**Calculated volume per atom and maximum atomic spin moment of crystals of space group P4mm**

The following table collects volume per atom and maximum atomic spin moment for 10 crystals of space group P4mm. These are calculated values, obtained with PBEsol using VASP.

| crystal | volume per atom (Å³) | max. spin moment of an atom (μB) |
|---|---|---|
| Al3CoNiCu | 12.0 | 0.387 |
| Sc2TaNbFe2Ru2 | 14.9 | 0.258 |
| CrInCuRu | 14.7 | 2.950 |
| CoCu2Pt | 12.2 | 1.642 |
| WMoP2O10 | 11.4 | 0.958 |
| Fe2Co3Ag3 | 13.1 | 2.865 |
| Na2Mn2AsP | 16.8 | 1.571 |
| CoNiAs2O6 | 10.5 | 0.571 |
| Ni3Pt2RuSi6 | 12.7 | 0.410 |
| FeCoPt2 | 13.1 | 2.767 |

Among the crystals in the table, Na2Mn2AsP has the largest volume per atom (16.8 Å³), and CoNiAs2O6 has the smallest volume per atom (10.5 Å³). Knowing the volume per atom of a crystal here tells us little about its maximum atomic spin moment.